This entry collects 6 sheets that contain chlorine. For each one, the ionisation energy, energy above the bulk and mean nearest-neighbour distance were calculated with r2SCAN+rVV10, and the runs were done in the unnamed plane-wave code.

```
crystal	form	ionisation energy (eV)	energy above the bulk (J/m²)	mean nearest-neighbour distance (Å)
CrCl3	single layer	7.4	0.206	2.3460
CoCl2	4 layers	6.9	0.235	2.4282
Sc2CCl2	3 layers	6.1	0.252	2.4309
LiBiBr2Cl2	2 layers	7.0	0.230	2.6650
CrClO	3 layers	6.4	0.250	2.0879
MnCl3	2 layers	7.0	0.182	2.2771
```

The largest mean nearest-neighbour distance in the table belongs to LiBiBr2Cl2, at 2.6650 Å. At the other end, CrClO has the smallest mean nearest-neighbour distance, at 2.0879 Å. There is no clear trend linking the mean nearest-neighbour distance to the energy above the bulk in this set.